## Films that contain antimony: ionisation energy and band gap

The table below lists the ionisation energy and band gap of 9 films that contain antimony, calculated with r2SCAN+rVV10 in VASP 6.6.1. The structures used here come from an earlier relaxation with PBEsol.

```
crystal	crystal structure	film	ionisation energy (eV)	band gap (eV)
InSb(110)	zinc blende	6.9 Å	4.77	0.3
In5Sb2P3(110)	–	10 Å, Sb at the surface	4.45	0.5
Al2SbP(11-20)	R3m	10.3 Å	5.19	0.6
AlSb(110)	zinc blende	13.1 Å	5.09	0.8
In2SbP(11-20)	P3m1	6.6 Å	5.23	0.9
GaInSb2(11-20)	P3m1	8.9 Å	4.97	1.1
CaMg2Sb2(0001)	P-3m1	22.4 Å	4.03	1.4
Ca2SbCl(11-20)	P3m1	11.4 Å	4.13	1.5
Al2B3SbN6(11-20)	–	9 Å, Sb at the surface	5.18	3.4
```

Looking at the ionisation energy, CaMg2Sb2(0001) is at the low end of the table with 4.03 eV and In2SbP(11-20) at the high end with 5.23 eV. The ionisation energy and the band gap vary largely independently of each other across the table.

For the 3 crystals that contain aluminium, the mean ionisation energy is 5.15 eV, while the other crystals average 4.60 eV. Although the ionisation energy is almost the same for Al2SbP(11-20) and Al2B3SbN6(11-20), at 5.19 eV and 5.18 eV, the band gap differs clearly: 0.6 eV against 3.4 eV.